### Computed Poisson's ratio, longitudinal speed of sound, Young's modulus and density across crystals of space group Cm

All 16 crystals of space group Cm in the table were run with PET-OMat-S+D3(BJ) in UPET, and the columns give Poisson's ratio, longitudinal speed of sound, Young's modulus and density.

| crystal | Poisson's ratio | longitudinal speed of sound (km/s) | Young's modulus (GPa) | density (g/cm³) |
|---|---|---|---|---|
| AlIn4AsP4 | 0.2898 | 4.884 | 83 | 4.6 |
| Ga5InP6 | 0.2599 | 5.671 | 112 | 4.3 |
| AlGa5As2P4 | 0.2505 | 5.696 | 115 | 4.3 |
| Cd3HgTe3Se | 0.3630 | 3.019 | 33 | 6.2 |
| K2Na2H4Se3S | 0.3289 | 3.006 | 16 | 2.6 |
| CdHg3Te3Se | 0.3683 | 2.734 | 31 | 7.3 |
| In2AsP | 0.2950 | 4.319 | 72 | 5.2 |
| Al2In4SbAs5 | 0.2974 | 4.193 | 67 | 5.1 |
| Ga2AsP | 0.2524 | 5.302 | 110 | 4.7 |
| ZnHgSe2 | 0.3489 | 3.374 | 48 | 6.8 |
| Zn4Te3S | 0.3095 | 3.928 | 60 | 5.4 |
| CsRbK2Se6 | 0.2774 | 2.695 | 23 | 3.9 |
| NaLiAlCoO4 | 0.2224 | 7.979 | 238 | 4.3 |
| Cd4HgTe2Se3 | 0.3720 | 3.169 | 34 | 6.1 |
| Na4Se5S | 0.3170 | 3.392 | 30 | 3.7 |
| K2Na2H4SeS3 | 0.3534 | 3.509 | 16 | 2.1 |

If you take the 8 crystals that contain selenium, their Young's modulus averages 29 GPa, while the rest come to 107 GPa. Mostly, the crystals with a higher longitudinal speed of sound also show a higher Young's modulus. K2Na2H4SeS3 goes against this: its longitudinal speed of sound is higher than that of Cd3HgTe3Se (3.509 km/s against 3.019 km/s), yet its Young's modulus is lower, 16 GPa against 33 GPa. One more exception concerns Na4Se5S and Cd4HgTe2Se3. The longitudinal speed of sound is 3.392 km/s for Na4Se5S and 3.169 km/s for Cd4HgTe2Se3, so the longitudinal speed of sound of Na4Se5S is higher. Even so, Na4Se5S ends up with a Young's modulus of 30 GPa, which is lower than the 34 GPa of Cd4HgTe2Se3.